The table lists the maximum atomic spin moments of 8 crystals of three elements, calculated with r2SCAN in VASP 6.6.1. The crystal structures were relaxed with PBE+U beforehand. Mean atomic masses come from the chemical formulas, not from the calculations.

| crystal | structure | mean atomic mass (u) | max. spin moment of an atom (μB) |
|---|---|---|---|
| Mn4Sb2O9 | Pbam | 40.5 | 4.1 |
| KMn4O8 | C2/m | 29.8 | 3.7 |
| V9Ag2O19 | C2/m | 32.6 | 1.4 |
| MnReO4 | P2/c | 50.9 | 4.4 |
| SrFe5O8 | P4/m | 35.3 | 3.9 |
| Na5Cr2F13 | C2/m | 23.3 | 2.0 |
| CoCu2F5 | C2/c | 35.1 | 2.8 |
| Mn4Ir2O9 | P-3c1 | 49.9 | 4.2 |

The mean atomic mass and the maximum atomic spin moment mostly rise together across the table. One exception is V9Ag2O19. It has a higher mean atomic mass than KMn4O8, 32.6 u against 29.8 u, but a smaller maximum atomic spin moment, 1.4 μB against 3.7 μB.